**Calculated change in volume per atom and density of states near the Fermi level of point defects in crystals that contain molybdenum**

For 15 point defects in crystals that contain molybdenum, the change in volume per atom and density of states near the Fermi level were calculated with r2SCAN in the unnamed plane-wave code and are given in the table.

```
crystal      crystal structure                                                               defect  change in volume (%)  DOS within 0.4 eV of the Fermi level (states/eV per atom)
MoSi3C4                     Cm                                            P-doped, cell of 32 atoms                  -0.4                                                      0.200
Al5Mo                   P6_322                                                             12.5% Mn                  -0.9                                                      0.208
MoSiC2                    P3m1                                                             5.56% Nb                   0.3                                                      0.307
WMoSi4C6                  P3m1                                           Bi-doped, cell of 48 atoms                   2.5                                                      0.318
MoP                    WC type                                           Cu-doped, cell of 36 atoms                   0.2                                                      0.366
TiMoN2                    C2/m                                            V-doped, cell of 32 atoms                  -0.8                                                      0.390
Ti3Al2Mo3C4               P3m1                                                             12.5% Sn                   0.9                                                      0.415
NbMoN2                   P-6m2                                            W-doped, cell of 32 atoms                  -0.4                                                      0.422
TiMo2SiC4                 P3m1                                                             8.33% Ta                   0.4                                                      0.462
W3Mo2                     Fmmm                                                             16.7% Nb                   1.1                                                      0.480
ZrMo2                 I4_1/amd  Hf-doped, −0.8% biaxial strain in the (001) plane, cell of 24 atoms                  -0.2                                                      0.574
Mo                         bcc                                                             3.12% Sr                   1.9                                                      0.574
W2MoN3                    P3m1                                                               25% Zr                   5.0                                                      0.621
TiTa4Mo5                P4/mmm                                            V-doped, cell of 40 atoms                  -0.4                                                      0.891
TiNb2Mo3                P4/mmm                                           Cr-doped, cell of 24 atoms                  -1.6                                                      0.977
```

Of all entries, Cr-doped TiNb2Mo3 has the highest density of states near the Fermi level, at 0.977 states/eV per atom, and P-doped MoSi3C4 the lowest, at 0.200 states/eV per atom. Sorting by change in volume per atom gives no recognisable order in density of states near the Fermi level. The mean density of states near the Fermi level is 0.627 states/eV per atom among the 5 crystals that contain titanium and 0.407 states/eV per atom among the rest.